## Lattice parameter a and band gap for a set of crystals of space group F-43m that contain sulfur

The table below lists the lattice parameter a and band gap of 7 crystals of space group F-43m that contain sulfur, calculated with AM05 in SIESTA 5.4.2.

| crystal | a (Å) | band gap (eV) |
|---|---|---|
| TaTeS | 10.46 | 0.00 |
| Zn2SeS | 11.01 | 1.73 |
| Al5AgS8 | 10.13 | 1.26 |
| Al5AuS8 | 10.12 | 1.03 |
| LiTi4CuS8 | 9.98 | 0.00 |
| Al5CuS8 | 9.97 | 1.44 |
| LiAl5S8 | 10.03 | 2.11 |

Within this table, lattice parameter a cannot be predicted from band gap in any evident way.